Lattice parameter b, volume per atom and density across crystals of space group Pmmm

PBE+D3(BJ) calculations in the unnamed plane-wave code gave the lattice parameter b, volume per atom and density listed here for 7 crystals of space group Pmmm. The mean atomic mass is not a calculated result but follows from the formula.

| crystal | b (Å) | volume per atom (Å³) | density (g/cm³) | mean atomic mass (u) |
|---|---|---|---|---|
| BaSrZrHfO6 | 5.8917 | 14.46 | 6.78 | 59.1 |
| Li2SiPbO4 | 4.2143 | 10.54 | 6.17 | 39.1 |
| Ag2SiPbO4 | 4.5508 | 12.66 | 8.44 | 64.4 |
| S3O4 | 5.8195 | 16.43 | 2.31 | 22.9 |
| Hf2TaNbGe4 | 4.8223 | 17.33 | 11.04 | 115.2 |
| Se3O4 | 6.0629 | 17.70 | 4.03 | 43.0 |
| K2SiPbO4 | 4.3600 | 15.06 | 5.20 | 47.2 |

Se3O4 has the largest lattice parameter b in the table, 6.0629 Å, and Li2SiPbO4 the smallest lattice parameter b, 4.2143 Å. Lattice parameter b and volume per atom mostly rise together: a larger lattice parameter b usually means a larger volume per atom.

Compare BaSrZrHfO6 and Hf2TaNbGe4: the lattice parameter b of BaSrZrHfO6 is larger (5.8917 Å against 4.8223 Å), but its volume per atom is smaller (14.46 Å³ against 17.33 Å³). The lattice parameter b averages 4.3750 Å among the 3 crystals that contain lead and 5.6491 Å among the rest. Calculations of this kind do not show whether all of these crystals can be made, and some exist only on paper.